# The density and maximum atomic spin moment of crystals that contain carbon

For 11 crystals that contain carbon we have calculated the density and maximum atomic spin moment with PBEsol, using VASP 6.6.1, and the results are collected in the following table.

```
crystal              density (g/cm³)  max. spin moment of an atom (μB)
DyRh3C (Pm-3m)                  11.5                             4.761
Mn6ZnAgCN (P4/mmm)               8.0                             3.138
Fe4C (Pm-3m)                     7.6                             3.016
Er2H2C (I-4m2)                   5.7                             2.724
HfCr2CN2 (I4/mmm)                9.0                             2.347
Nb2CrCN2 (Imm2)                  7.7                             1.904
CrMoC2 (R-3m)                    7.7                             1.664
MnCrB7C (Pm)                     4.6                             0.498
HfCo3C (Pm-3m)                  11.3                             0.252
TiCo3C (Pm-3m)                   7.7                             0.201
In2Co3Ni3C2 (P-4m2)              9.2                             0.124
```

Comparing the density with the maximum atomic spin moment, we find no clear pattern connecting the two for these crystals. In the table, DyRh3C has the highest density and MnCrB7C the lowest, with values of 11.5 g/cm³ and 4.6 g/cm³ respectively. Compare DyRh3C with HfCo3C: their density is almost the same, 11.5 g/cm³ against 11.3 g/cm³, while their maximum atomic spin moment stands well apart, 4.761 μB against 0.252 μB.